# Crystals that contain silicon compared by density, volume per atom and density of states near the Fermi level

Calculations with r2SCAN in the unnamed code provided the density, volume per atom and density of states near the Fermi level of 9 crystals that contain silicon, which are summarized in the table below. Only the mean atomic mass is not a calculated quantity here. It is fixed by the formula.

| crystal | structure | density (g/cm³) | mean atomic mass (u) | volume per atom (Å³) | DOS within 0.2 eV of the Fermi level (states/eV per atom) |
|---|---|---|---|---|---|
| LaCu2Si2 | I4/mmm | 6.3 | 64.4 | 17.03 | 0.272 |
| Si7Ge | R3 | 3.0 | 33.7 | 18.65 | 0.052 |
| NbMoSi | P-62m | 7.8 | 72.3 | 15.37 | 0.356 |
| TiMoSi2Ge2 | F222 | 6.6 | 57.5 | 14.58 | 0.387 |
| AgIrSi2 | Pmn2_1 | 9.6 | 89.1 | 15.35 | 0.327 |
| PdIrRu2Si2 | P-6m2 | 11.5 | 92.8 | 13.46 | 0.797 |
| Pd2Si3Ge | F222 | 6.6 | 61.6 | 15.40 | 0.370 |
| Si5Pb3 | Pmm2 | 5.9 | 95.3 | 26.85 | 0.207 |
| CoNi3Si2Ge2 | Pm | 7.3 | 54.6 | 12.46 | 0.269 |

When the crystals are compared pairwise, the one with the larger volume per atom mostly has the lower density. An exception is found in NbMoSi and TiMoSi2Ge2. The volume per atom is 15.37 Å³ for NbMoSi and 14.58 Å³ for TiMoSi2Ge2, so NbMoSi has the larger volume per atom, while its density, 7.8 g/cm³, is higher than that of TiMoSi2Ge2, 6.6 g/cm³. NbMoSi has the larger volume per atom, yet it is denser than TiMoSi2Ge2. The explanation is the mean atomic mass: 72.3 u for NbMoSi and 57.5 u for TiMoSi2Ge2. Dividing mass by volume, the heavier atoms of NbMoSi give it the higher density. The same kind of deviation is seen between AgIrSi2 and CoNi3Si2Ge2. The volume per atom of AgIrSi2 is larger than that of CoNi3Si2Ge2 (15.35 Å³ and 12.46 Å³), and yet the density of AgIrSi2 is higher, at 9.6 g/cm³ against 7.3 g/cm³. The higher density of AgIrSi2 comes entirely from its heavier atoms. Its mean atomic mass is 89.1 u, whereas that of CoNi3Si2Ge2 is 54.6 u, and this more than offsets the larger volume per atom of AgIrSi2, because density is mean atomic mass divided by volume per atom. Among these crystals, Si5Pb3 has the largest volume per atom (26.85 Å³), while CoNi3Si2Ge2 has the smallest (12.46 Å³).